**Computed effective hole mass and band gap for a set of crystals that contain oxygen**

Listed below are 13 crystals that contain oxygen together with their effective hole mass and band gap, as calculated with revPBE in SIESTA 5.4.2. The geometries used here come from an earlier relaxation with PBE. It should be kept in mind that the mean atomic mass follows from the formula alone and is not a computed result.

```
crystal            mean atomic mass (u)  hole mass (mₑ)  band gap (eV)
Li2WGeO6 (R-3)                       37           2.268           2.58
NaLiNb2O6 (R3)                       31           2.857           3.20
TiO2 (P4_2nm)                        27           2.894           1.86
ZrHf2SnO8 (I-42m)                    58           1.574           3.62
LuYTa2O8 (C2)                        63           1.868           4.11
Cs2CuAgO2 (C2/m)                     78           1.390           1.41
TiSnPb2O6 (Pmm2)                     68           0.625           1.77
NaLiTaNbO6 (R3)                      40           3.211           3.19
NaLiTa2O6 (R3)                       49           2.574           3.32
Li2TaNbO6 (R-3)                      38           1.886           2.72
ZrHfSn2O8 (I-4)                      53           2.224           3.00
LaLuO3 (P3m1)                        72           1.138           4.15
FeAgC2O6 (R-3)                       28           2.360           0.39
```

On the whole, the effective hole mass is smaller in crystals whose mean atomic mass is higher, although not in every case. Compare NaLiTaNbO6 with FeAgC2O6. Although NaLiTaNbO6 has the higher mean atomic mass (40 u versus 28 u), its effective hole mass of 3.211 mₑ is larger than that of FeAgC2O6, which is 2.360 mₑ. The effective hole mass is largest for NaLiTaNbO6 (3.211 mₑ) and smallest for TiSnPb2O6 (0.625 mₑ). Averaged over the 3 crystals that contain sodium, the effective hole mass is 2.881 mₑ, compared with 1.823 mₑ for the remaining ones.